### Computed minimum optical phonon frequency, density, formation energy and maximum zone-centre phonon frequency without LO shift of crystals of three elements

The minimum optical phonon frequency, density, formation energy and maximum zone-centre phonon frequency without LO shift of 9 crystals of three elements were calculated with PBEsol in the unnamed code and are listed below.

| crystal | structure | min. optical phonon at Γ (cm⁻¹) | density (g/cm³) | formation energy (eV/atom) | max. phonon at Γ, no LO shift (cm⁻¹) |
|---|---|---|---|---|---|
| LaAlO3 | cubic perovskite | 150.2 | 6.62 | −3.3971 | 672 |
| Ta2NbN3 | Amm2 | 149.8 | 12.92 | −1.3346 | 591 |
| HfNb5N6 | P-6m2 | 78.6 | 9.51 | −1.3952 | 660 |
| Zr4SiC3 | P6_3/mmc | 56.1 | 6.22 | −0.9177 | 633 |
| Ta2MoN3 | P-62m | 175.4 | 12.55 | −1.0603 | 700 |
| NiCu2Bi | Heusler | 85.0 | 11.02 | 0.3127 | 161 |
| InSbS4 | Cmmm | −89.8 | 4.32 | −0.1355 | 346 |
| InSiPb | P6_3/mmc | 14.9 | 8.12 | 0.3423 | 152 |
| HfMo3N4 | P-6m2 | 80.3 | 10.62 | −0.6683 | 637 |

Minimum optical phonon frequency and density mostly rise together: a higher minimum optical phonon frequency usually means a higher density. This does not hold for LaAlO3 and HfMo3N4. The minimum optical phonon frequency of LaAlO3, 150.2 cm⁻¹, exceeds the 80.3 cm⁻¹ of HfMo3N4, but the density of LaAlO3 is lower: 6.62 g/cm³ against 10.62 g/cm³. The 4 crystals that contain nitrogen have a mean density of 11.40 g/cm³, the others one of 7.26 g/cm³. In the table of phonon frequencies, a negative value stands for an imaginary frequency. Such a mode indicates that the structure, as given, is not stable.